Calculated surface energy and mean nearest-neighbour distance of films that contain zinc

The table below lists the surface energy and mean nearest-neighbour distance of 7 films that contain zinc, calculated with PET-OMAD-S in UPET.

| crystal | crystal structure | film | surface energy (J/m²) | mean nearest-neighbour distance (Å) |
|---|---|---|---|---|
| Mg2ZnTe2S(11-20) | P3m1 | 8.7 Å | 0.186 | 2.5212 |
| ZnHgSe2(11-20) | P3m1 | 8.3 Å | 0.192 | 2.4512 |
| Mg2Zn3S5(11-20) | R3m | 3.9 Å | 0.442 | 2.2782 |
| ZnS(110) | zinc blende | 15.4 Å | 0.507 | 2.2894 |
| NaScZn4N4(100) | P2/m | 11.5 Å | 0.732 | 2.0463 |
| CaZn2P2(11-20) | P-3m1 | 6.0 Å | 0.894 | 2.4618 |
| Zn3CuAg(11-20) | P3m1 | 6.4 Å | 1.052 | 2.4976 |

No clear relation between the mean nearest-neighbour distance and the surface energy is apparent in these data. Among the crystals considered, Mg2ZnTe2S(11-20) has the largest mean nearest-neighbour distance (2.5212 Å) and NaScZn4N4(100) the smallest (2.0463 Å). Despite a similar mean nearest-neighbour distance, 2.4512 Å for ZnHgSe2(11-20) and 2.4618 Å for CaZn2P2(11-20), the two crystals differ considerably in surface energy: 0.192 J/m² and 0.894 J/m².